Calculated lattice parameter a and density for a set of crystals of space group Im-3m that contain selenium

The lattice parameter a and density of 10 crystals of space group Im-3m that contain selenium were determined by PBE calculations in VASP 6.6.1 and are presented below.

```
crystal   a (Å)  density (g/cm³)
BaCd3Se4  7.445            6.362
Ge3Se5    6.922            6.135
Sn4Se     6.811            5.822
Zn3Se     5.430            5.708
ZnSe4     6.152            5.437
GaSe4     6.213            5.329
AsSe4     6.268            5.270
SnSe4     6.502            5.250
Se        5.322            5.220
SiSe4     6.132            4.954
```

Of all entries, BaCd3Se4 shows the highest density, 6.362 g/cm³, whereas the density of SiSe4, 4.954 g/cm³, is the lowest. Crystals with a larger lattice parameter a tend to have a higher density. One departure from the trend concerns SnSe4 and Zn3Se: the lattice parameter a of SnSe4 is larger (6.502 Å versus 5.430 Å), yet its density (5.250 g/cm³) is lower than that of Zn3Se (5.708 g/cm³).